**Bulk modulus, transverse speed of sound and band gap for a set of crystals that contain oxygen**

Below are calculated bulk modulus, transverse speed of sound and band gap for 9 crystals that contain oxygen. The calculations used r2SCAN and ran in the unnamed code.

| crystal | bulk modulus (GPa) | transverse speed of sound (km/s) | band gap (eV) |
|---|---|---|---|
| Mn2ZnO6 (P-31m) | 164.0 | 3.43 | 0.0 |
| BaSrCa2Sb2O (Imm2) | 38.1 | 2.36 | 1.1 |
| ZnO (zinc blende) | 150.2 | 2.68 | 1.1 |
| CaHgO2 (R-3m) | 76.9 | 1.61 | 2.8 |
| SnO2 (I-42d) | 13.3 | 1.25 | 3.0 |
| ZrO2 (P2_1/c) | 189.5 | 3.99 | 4.2 |
| YSc2InO6 (R3) | 172.1 | 3.77 | 4.6 |
| YScO3 (Pnma) | 178.4 | 4.26 | 5.1 |
| LuAl3O6 (R3) | 210.1 | 4.31 | 5.9 |

In most cases, the crystal with the higher transverse speed of sound also has the higher bulk modulus. Not every crystal fits. BaSrCa2Sb2O has a higher transverse speed of sound than CaHgO2, 2.36 km/s against 1.61 km/s. Yet its bulk modulus is lower, 38.1 GPa against 76.9 GPa. LuAl3O6 has the highest bulk modulus in the table, at 210.1 GPa. SnO2 has the lowest, at 13.3 GPa.